Table of calculated minimum direct gap and mean nearest-neighbour distance: films that contain indium

Below are 15 films that contain indium, each with its minimum direct gap and mean nearest-neighbour distance as calculated with PBEsol in VASP 6.6.1.

```
crystal,crystal structure,film,minimum direct gap (eV),mean nearest-neighbour distance (Å)
Ga2In2SbAs3(11-20),R3m,6.4 Å,0.532,2.54
GaInO3(100),C2/m,6.4 Å,2.015,1.91
CsInO2(11-20),P6_3/mmc,5.1 Å,1.759,2.27
Al2In3As3P2(11-20),R3m,8.3 Å,1.391,2.45
InAgS2(110),I-42d,8.2 Å,1.228,2.43
AlGa2In2As5(11-20),R3m,6.2 Å,0.544,2.50
GaIn4Sb5(100),Imm2,9.1 Å,0.670,2.75
GaInP2(11-20),R3m,10.0 Å,1.287,2.39
Ga3In2As5(11-20),R3m,6.2 Å,0.595,2.50
Al2In2As3P(010),Cm,8.2 Å,1.433,2.45
TaInO4(010),P2/c,17.4 Å,3.203,1.96
Al4InSb5(11-20),R3m,4.4 Å,1.434,2.64
In5Sb3As2(110),–,"12 Å, As at the surface",0.439,2.73
NbInO4(001),P2/c,10.3 Å,2.629,1.93
Y2AlInN4(11-20),P3m1,3.6 Å,1.473,1.99
```

The largest mean nearest-neighbour distance belongs to GaIn4Sb5(100) (2.75 Å), the smallest to GaInO3(100) (1.91 Å). Crystals with a larger mean nearest-neighbour distance mostly have a smaller minimum direct gap. Counter to this tendency, the minimum direct gap of Al4InSb5(11-20) (1.434 eV) is larger than that of InAgS2(110) (1.228 eV), even though the mean nearest-neighbour distance of Al4InSb5(11-20) is larger (2.64 Å vs 2.43 Å). Likewise, GaIn4Sb5(100) reaches a larger mean nearest-neighbour distance than Ga2In2SbAs3(11-20), 2.75 Å compared with 2.54 Å, while its minimum direct gap is larger, with 0.670 eV for GaIn4Sb5(100) and 0.532 eV for Ga2In2SbAs3(11-20).